### Calculated values: transverse speed of sound and shear modulus of crystals of four elements

Here are transverse speed of sound and shear modulus of 10 crystals of four elements. Every number comes from a MACE-MPA-0 calculation in MACE.

| crystal | structure | transverse speed of sound (km/s) | shear modulus (GPa) |
|---|---|---|---|
| Al2In6Sb5As3 | C2 | 1.94 | 19.4 |
| Zn2CdHgS4 | Cm | 2.04 | 21.1 |
| AlGa2In2Sb5 | Cm | 2.06 | 21.9 |
| ZnCdSn2O6 | Cm | 2.94 | 54.0 |
| Zr3Al3NiCu2 | P-62m | 3.05 | 56.5 |
| Na2TaNbO6 | P4mm | 3.46 | 64.1 |
| MgScGaO4 | Imma | 4.13 | 71.4 |
| TaAl5CuW | P4/mmm | 3.05 | 73.5 |
| Hf4NbAlC6 | C2 | 3.90 | 157.7 |
| Ti4Nb2CN5 | P-3m1 | 5.35 | 181.6 |

As a rule, shear modulus and transverse speed of sound go up together here: a higher shear modulus mostly comes with a higher transverse speed of sound. The tendency breaks for TaAl5CuW and Na2TaNbO6. Although the shear modulus of TaAl5CuW (73.5 GPa) is higher than that of Na2TaNbO6 (64.1 GPa), the transverse speed of sound of TaAl5CuW (3.05 km/s) is lower than that of Na2TaNbO6 (3.46 km/s). 3 of the crystals contain niobium. Their mean shear modulus is 134.5 GPa, compared with 45.4 GPa for the rest. Shear modulus ranges from 19.4 GPa for Al2In6Sb5As3 to 181.6 GPa for Ti4Nb2CN5.